Calculated values (PBEsol, VASP 6.6.1) of the volume per atom, band gap and effective electron mass are listed for 6 crystals that contain strontium.

| crystal | volume per atom (Å³) | band gap (eV) | electron mass (mₑ) |
|---|---|---|---|
| SrCaTi2O6 (Imm2) | 11.475 | 2.16 | 0.72 |
| BaSrHfSnO6 (F-43m) | 13.896 | 3.98 | 0.35 |
| SrC2N2O2 (C2/c) | 14.308 | 5.14 | 0.64 |
| Sr2CrN3 (P-1) | 15.243 | 0.64 | 1.22 |
| SrMg2Bi2 (P-3m1) | 31.348 | 0.51 | 0.04 |
| Sr3GeSe (P3m1) | 33.597 | 0.39 | 0.17 |

Range of the band gap: from 0.39 eV for Sr3GeSe to 5.14 eV for SrC2N2O2. Volume per atom and band gap mostly run opposite: a larger volume per atom usually means a smaller band gap.

An exception: the volume per atom of SrC2N2O2 is larger than that of SrCaTi2O6 (14.308 Å³ against 11.475 Å³), but its band gap is larger (5.14 eV against 2.16 eV). The 3 crystals that contain oxygen have a mean band gap of 3.76 eV, the others one of 0.51 eV.

Band gaps calculated with PBEsol are usually smaller than measured ones.